Films that contain tin: electron affinity, ionisation energy and band gap

Table 1 lists the electron affinity, ionisation energy and band gap of 9 films that contain tin, calculated at the r2SCAN+D3(BJ) level with VASP. All calculations were performed on structures relaxed beforehand with PBEsol.

| crystal | crystal structure | film | electron affinity (eV) | ionisation energy (eV) | band gap (eV) |
|---|---|---|---|---|---|
| Ag3SnP7(010) | P2_1/m | 16.5 Å | 4.9 | 5.265 | 0.342 |
| MgSnN2(11-20) | R3m | 3.4 Å | 4.1 | 5.564 | 1.456 |
| SiGeSn(001) | C2/m | 16.0 Å, H-capped | 3.9 | 4.700 | 0.803 |
| Sn3PbO8(010) | Cmmm | 10.3 Å | 7.0 | 7.493 | 0.503 |
| NaSnN(11-20) | P6_3mc | 10.0 Å | 2.7 | 3.580 | 0.871 |
| Ba2SnO4(001) | I4/mmm | 19.9 Å | 0.8 | 3.914 | 3.082 |
| SnSiO4(010) | Cmmm | 12.9 Å | 5.6 | 7.590 | 2.034 |
| SiGeSn2(11-20) | R3m | 6.4 Å, H-capped | 3.3 | 4.795 | 1.450 |
| SnS2(110) | I-42d | 12.2 Å | 4.9 | 6.755 | 1.895 |

Of all entries, Sn3PbO8(010) has the largest electron affinity (7.0 eV) and Ba2SnO4(001) the smallest (0.8 eV). A higher ionisation energy is, for most entries, accompanied by a larger electron affinity. One departure from this trend involves MgSnN2(11-20) and Ag3SnP7(010): although the ionisation energy of MgSnN2(11-20) is higher (5.564 eV versus 5.265 eV), its electron affinity, 4.1 eV, is smaller than that of Ag3SnP7(010), 4.9 eV.